Calculated values of the volume per atom and maximum atomic spin moment are reported for 6 crystals of space group C2/m that contain oxygen. VASP 6.6.1 was used throughout, with PBE+U as the method. The values of the mean atomic mass follow from the formula of each crystal and are not computed quantities.

| crystal | volume per atom (Å³) | max. spin moment of an atom (μB) | mean atomic mass (u) |
|---|---|---|---|
| FeSnAs2O8 | 13.3 | 3.75 | 38 |
| BaMn2CoO6 | 11.8 | 3.60 | 40 |
| Rb4Cr2NiO6 | 19.8 | 2.87 | 46 |
| Ti7Cr2Ag2O19 | 12.0 | 2.64 | 32 |
| Zn3CrNi3O8 | 10.3 | 2.12 | 37 |
| MgV4Ni3O12 | 10.1 | 1.76 | 30 |

The smallest maximum atomic spin moment is obtained for MgV4Ni3O12, with 1.76 μB, and the largest for FeSnAs2O8, with 3.75 μB. On the whole, crystals with a larger maximum atomic spin moment are found to have a larger volume per atom. An exception is found for FeSnAs2O8 and Rb4Cr2NiO6. The maximum atomic spin moment of FeSnAs2O8 is larger (3.75 μB against 2.87 μB), yet its volume per atom is smaller (13.3 Å³ against 19.8 Å³). A mean maximum atomic spin moment of 2.25 μB is obtained for the 3 crystals that contain nickel, and one of 3.33 μB for the remaining crystals.